The data set covers 8 point defects in crystals that contain carbon. For each crystal it gives density of states near the Fermi level and change in volume per atom, calculated with PBEsol using Quantum ESPRESSO.

<table>
<tr><th>crystal</th><th>crystal structure</th><th>defect</th><th>DOS within 0.4 eV of the Fermi level (states/eV per atom)</th><th>change in volume (%)</th></tr>
<tr><td>Mn3AlC</td><td>Pm-3m</td><td>12.5% B</td><td>0.86</td><td>0.801</td></tr>
<tr><td>Ti3VC2N2</td><td>R3m</td><td>25% S</td><td>0.46</td><td>6.086</td></tr>
<tr><td>Ti8Al4CN3</td><td>P-3m1</td><td>11.1% O</td><td>0.44</td><td>−0.162</td></tr>
<tr><td>Zr3VC4</td><td>Pm-3m</td><td>Mo-doped, cell of 32 atoms</td><td>0.38</td><td>0.300</td></tr>
<tr><td>Nb4C3</td><td>R-3m</td><td>N-doped, cell of 28 atoms</td><td>0.33</td><td>−0.180</td></tr>
<tr><td>Hf2CO</td><td>R-3m</td><td>25% N</td><td>0.27</td><td>−1.042</td></tr>
<tr><td>Hf3TiC4</td><td>Pmmm</td><td>Mo-doped, cell of 32 atoms</td><td>0.22</td><td>−0.238</td></tr>
<tr><td>Zr3HfC4</td><td>P4/mmm</td><td>W-doped, cell of 32 atoms</td><td>0.19</td><td>−1.653</td></tr>
</table>

A larger change in volume per atom tends to go with a higher density of states near the Fermi level. Compare Ti3VC2N2 with 25% S with Mn3AlC with 12.5% B. The change in volume per atom of Ti3VC2N2 with 25% S, 6.086 %, is larger than the 0.801 % of Mn3AlC with 12.5% B. The density of states near the Fermi level of Ti3VC2N2 with 25% S, 0.46 states/eV per atom, is lower than the 0.86 states/eV per atom of Mn3AlC with 12.5% B. This goes against the tendency.

The change in volume per atom ranges from −1.653 % for W-doped Zr3HfC4 to 6.086 % for Ti3VC2N2 with 25% S. The 3 crystals that contain hafnium have a mean change in volume per atom of −0.978 %. The others have a mean of 1.369 %.